**Crystals of space group P2/m that contain nickel: density, Young's modulus and Debye temperature**

Using MACE 0.3.16 with MACE-MPA-0, we computed the density, Young's modulus and Debye temperature of 8 crystals of space group P2/m that contain nickel. The table gives the values.

<table>
<tr><th>crystal</th><th>density (g/cm³)</th><th>Young's modulus (GPa)</th><th>elastic Debye temperature (K)</th></tr>
<tr><td>Al8CoNi4Cu</td><td>5.1</td><td>199.0</td><td>548</td></tr>
<tr><td>TiAl8CoNi4</td><td>4.8</td><td>186.6</td><td>541</td></tr>
<tr><td>MnFeCoNi</td><td>8.5</td><td>227.6</td><td>486</td></tr>
<tr><td>Mn2Fe3Ni5</td><td>8.2</td><td>210.2</td><td>466</td></tr>
<tr><td>Ni7Pd</td><td>9.3</td><td>236.6</td><td>459</td></tr>
<tr><td>MnFe2Ni</td><td>8.2</td><td>185.2</td><td>440</td></tr>
<tr><td>NiPtRu2</td><td>13.8</td><td>341.2</td><td>430</td></tr>
<tr><td>In2NiAg</td><td>8.1</td><td>80.3</td><td>237</td></tr>
</table>

The density was highest for NiPtRu2 (13.8 g/cm³) and lowest for TiAl8CoNi4 (4.8 g/cm³). On the whole, the density tended to be higher where the Young's modulus was higher. An exception to this was found in Al8CoNi4Cu compared with MnFe2Ni: 199.0 GPa against 185.2 GPa for the Young's modulus, which is higher for Al8CoNi4Cu, but 5.1 g/cm³ against 8.2 g/cm³ for the density, which is lower for Al8CoNi4Cu. We saw the same kind of deviation for TiAl8CoNi4 and In2NiAg. Here TiAl8CoNi4 showed the higher Young's modulus (186.6 GPa, compared with 80.3 GPa for In2NiAg), but the density computed for TiAl8CoNi4, 4.8 g/cm³, was lower than the 8.1 g/cm³ computed for In2NiAg. Averaged over the 3 crystals that contain cobalt, the density was 6.1 g/cm³. For the remaining crystals the mean was 9.5 g/cm³.